**Calculation of formation energy, volume per atom and maximum zone-centre phonon frequency without LO shift for crystals of space group P3m1**

This table contains 13 crystals of space group P3m1. Their formation energy, volume per atom and maximum zone-centre phonon frequency without LO shift were computed in SevenNet with SevenNet-l3i5.

| crystal | formation energy (eV/atom) | volume per atom (Å³) | max. phonon at Γ, no LO shift (cm⁻¹) |
|---|---|---|---|
| RuMoCN | 0.13 | 10.6 | 724.29 |
| SrZn2CO | -0.47 | 14.9 | 573.66 |
| Ta2NbWP4 | -0.90 | 15.7 | 436.09 |
| SrMg2CO | -0.74 | 16.0 | 555.27 |
| HfTaSnC | 0.48 | 19.5 | 698.39 |
| Cu2AgAuSn4 | -0.05 | 21.6 | 184.46 |
| NaLiSe2 | -0.84 | 23.0 | 262.64 |
| Mn2Zn2Te3Se | -0.19 | 23.2 | 153.98 |
| Si7Sn5 | 0.18 | 26.4 | 410.76 |
| Zn4Te3Se | -0.52 | 28.2 | 193.94 |
| MgHgSe2 | -0.71 | 29.0 | 250.36 |
| ZnCdTeSe | -0.50 | 29.8 | 175.12 |
| Mg4Te3Se | -0.96 | 32.5 | 275.36 |

A tendency is seen for the volume per atom to fall as the maximum zone-centre phonon frequency without LO shift rises: a higher maximum zone-centre phonon frequency without LO shift mostly goes with a smaller volume per atom. Against the trend, a higher maximum zone-centre phonon frequency without LO shift is found for Mg4Te3Se than for Mn2Zn2Te3Se (275.36 cm⁻¹ and 153.98 cm⁻¹), whereas the volume per atom of Mg4Te3Se is larger: 32.5 Å³, compared with 23.2 Å³. A mean volume per atom of 15.2 Å³ is found for the 4 crystals that contain carbon, compared with 25.5 Å³ for the rest.